Computed mean nearest-neighbour distance and Debye temperature for crystals that contain aluminium

In MACE 0.3.16, with MACE-MPA-0, the mean nearest-neighbour distance and Debye temperature were calculated for 8 crystals that contain aluminium, and the table reports the results.

```json
[
  {"crystal": "AlCu5Hg2", "structure": "I4/mmm", "mean nearest-neighbour distance (Å)": 2.6029, "elastic Debye temperature (K)": 212.26},
  {"crystal": "Th2Al5Pt", "structure": "Amm2", "mean nearest-neighbour distance (Å)": 2.7871, "elastic Debye temperature (K)": 257.23},
  {"crystal": "AlCuAg", "structure": "P3m1", "mean nearest-neighbour distance (Å)": 2.6205, "elastic Debye temperature (K)": 292.69},
  {"crystal": "Ga3AlAs4", "structure": "P-43m", "mean nearest-neighbour distance (Å)": 2.4783, "elastic Debye temperature (K)": 309.39},
  {"crystal": "AlNiCuRh", "structure": "Pmm2", "mean nearest-neighbour distance (Å)": 2.5163, "elastic Debye temperature (K)": 381.79},
  {"crystal": "Al3CoNiIr", "structure": "P3m1", "mean nearest-neighbour distance (Å)": 2.5061, "elastic Debye temperature (K)": 430.39},
  {"crystal": "Al2Ru", "structure": "Fddd", "mean nearest-neighbour distance (Å)": 2.5797, "elastic Debye temperature (K)": 555.09},
  {"crystal": "AlSbO3", "structure": "cubic perovskite", "mean nearest-neighbour distance (Å)": 2.0542, "elastic Debye temperature (K)": 586.00}
]
```

Among these crystals, Th2Al5Pt has the largest mean nearest-neighbour distance, at 2.7871 Å, while AlSbO3 has the smallest, at 2.0542 Å. The mean nearest-neighbour distance and the Debye temperature tend to move in opposite directions: crystals with a larger mean nearest-neighbour distance mostly show a lower Debye temperature.

An exception is Al2Ru against Ga3AlAs4: Al2Ru has the larger mean nearest-neighbour distance of the two (2.5797 Å against 2.4783 Å), yet its Debye temperature of 555.09 K is higher than that of Ga3AlAs4 (309.39 K). AlCu5Hg2 and Al2Ru have nearly the same mean nearest-neighbour distance (2.6029 Å and 2.5797 Å) but clearly different Debye temperatures: 212.26 K and 555.09 K.